The data cover 9 films that contain aluminium. Their electron affinity, minimum direct gap and ionisation energy were computed in GPAW at the LDA level. Before these calculations, all structures were relaxed with r2SCAN.

| crystal | crystal structure | film | electron affinity (eV) | minimum direct gap (eV) | ionisation energy (eV) |
|---|---|---|---|---|---|
| Al3Ga2P5(010) | Cm | 5.8 Å | 5.29 | 0.6 | 5.7 |
| AlGa2P3(100) | C2 | 5.8 Å | 5.20 | 0.5 | 5.7 |
| GaAlAs2(100) | Pmn2_1 | 10.1 Å | 4.56 | 0.8 | 5.3 |
| Al2GaN3(11-20) | P-3m1 | 8.7 Å | 4.36 | 0.6 | 5.0 |
| AlIn2As3(100) | I-4m2 | 8.4 Å | 4.25 | 0.9 | 5.2 |
| AlSb(11-20) | wurtzite | 13.0 Å | 4.08 | 1.3 | 5.1 |
| ScAl2GaO6(10-10) | P-3m1 | 10.9 Å | 3.94 | 2.4 | 6.3 |
| AlGa2Sb3(11-20) | P3m1 | 4.4 Å | 3.83 | 1.4 | 5.0 |
| AlN(001) | rock salt | 18.2 Å | 1.56 | 3.5 | 5.0 |

As a rule, a larger minimum direct gap comes with a smaller electron affinity. The trend is clear but not strict. Against the trend, the electron affinity of Al3Ga2P5(010) is larger than that of AlGa2P3(100), at 5.29 eV against 5.20 eV. This holds although the minimum direct gap of Al3Ga2P5(010) is larger, at 0.6 eV against 0.5 eV. Among these crystals, the minimum direct gap is largest for AlN(001) (3.5 eV). It is smallest for AlGa2P3(100) (0.5 eV).